Listed below are 14 crystals of space group C2 that contain arsenic together with their band gaps, as calculated with HSE06 in VASP. These calculations start from structures previously relaxed with r2SCAN. The mean atomic mass is not a result of the calculations. It follows directly from the chemical formula.

<table>
<tr><th>crystal</th><th>band gap (eV)</th><th>mean atomic mass (u)</th></tr>
<tr><td>In5As3N2</td><td>0.00</td><td>83</td></tr>
<tr><td>Mg2GeSnAs2P2</td><td>1.87</td><td>56</td></tr>
<tr><td>Pb3As2O8</td><td>4.72</td><td>69</td></tr>
<tr><td>AuSnAs</td><td>0.23</td><td>130</td></tr>
<tr><td>Cd2Ge2AsP3</td><td>1.39</td><td>67</td></tr>
<tr><td>In5Sb2As3</td><td>0.26</td><td>104</td></tr>
<tr><td>CdHgAs2P2</td><td>0.46</td><td>87</td></tr>
<tr><td>Ga3AsP2O12</td><td>5.93</td><td>30</td></tr>
<tr><td>Ga2In3As5</td><td>0.69</td><td>86</td></tr>
<tr><td>AlGaInSbAs2</td><td>0.83</td><td>81</td></tr>
<tr><td>Cd4GeSn3As8</td><td>0.26</td><td>92</td></tr>
<tr><td>Al2In4B2Sb3As5</td><td>0.56</td><td>80</td></tr>
<tr><td>Ga2In4Sb3As3</td><td>0.37</td><td>99</td></tr>
<tr><td>Cu2Ag4AsPSe8</td><td>0.76</td><td>81</td></tr>
</table>

On the whole, the band gap is smaller in crystals whose mean atomic mass is higher, although not in every case. Compare Ga2In4Sb3As3 with In5As3N2. Although Ga2In4Sb3As3 has the higher mean atomic mass (99 u versus 83 u), its band gap of 0.37 eV is larger than that of In5As3N2, which is 0.00 eV.